The table lists band gaps for 15 crystals of three elements, calculated with HSEsol in the unnamed plane-wave code. All geometries come from a prior relaxation with PBE. The column of mean atomic mass was taken from the formulas, not computed.

| crystal | band gap (eV) | mean atomic mass (u) |
|---|---|---|
| NaNO3 (R-3c) | 4.98 | 17.0 |
| Na2Si2O5 (P4/mmm) | 2.79 | 20.2 |
| ScCoO3 (R-3c) | 3.01 | 30.4 |
| ZrTiO4 (P4/mmm) | 2.67 | 33.8 |
| AgNO3 (R-3c) | 3.31 | 34.0 |
| SnSiO4 (P-42_1m) | 3.51 | 35.1 |
| ZnGa2O4 (spinel) | 3.96 | 38.4 |
| TaPO4 (Cmcm) | 0.00 | 46.0 |
| W2TeO9 (Cm) | 2.78 | 53.3 |
| SiSn3C4 (P-43m) | 2.37 | 54.0 |
| TiSn3S8 (R-3m) | 1.26 | 55.0 |
| HfSn3S8 (R-3m) | 1.47 | 65.9 |
| Ga2SbP (R3m) | 0.00 | 73.0 |
| HfSi2Ge3 (Cm) | 0.00 | 75.4 |
| Ba3SiSe (P3m1) | 0.81 | 103.8 |

The mean atomic mass and the band gap tend to move in opposite directions across the table. ZnGa2O4 and Na2Si2O5 go against this: ZnGa2O4 has the higher mean atomic mass (38.4 u against 20.2 u), yet its band gap is larger, 3.96 eV against 2.79 eV. 9 entries contain oxygen. Their band gap averages 3.00 eV, compared with 0.98 eV for the others.